**Calculated density and mean nearest-neighbour distance of crystals that contain vanadium**

The table below lists the calculated density and mean nearest-neighbour distance of 8 crystals that contain vanadium, obtained with r2SCAN in VASP 6.6.1. The mean atomic mass is not a calculated result but follows directly from the chemical formula.

```
crystal,mean atomic mass (u),density (g/cm³),mean nearest-neighbour distance (Å)
VMnGaNi (F-43m),58.6,8.2,2.48
NbVN2 (Imm2),43.0,7.3,2.13
TiVAl2 (P4/mmm),38.2,4.2,2.73
V3Al2N (P4_132),36.8,5.1,2.19
V2AlC (P6_3/mmc),35.2,4.9,2.19
V2CdO6 (C2/m),34.5,4.2,1.77
VCuO3 (R-3),32.5,5.5,1.83
Ti3VO8 (Immm),26.9,4.3,1.94
```

Looking down the table, the crystals with a larger mean nearest-neighbour distance mostly show a higher mean atomic mass as well. Still, there are departures from the trend, such as Ti3VO8 and V2CdO6. Here Ti3VO8 has the larger mean nearest-neighbour distance, at 1.94 Å against 1.77 Å, while its mean atomic mass is lower, at 26.9 u against 34.5 u. The mean nearest-neighbour distance spans from 1.77 Å for V2CdO6 up to 2.73 Å for TiVAl2.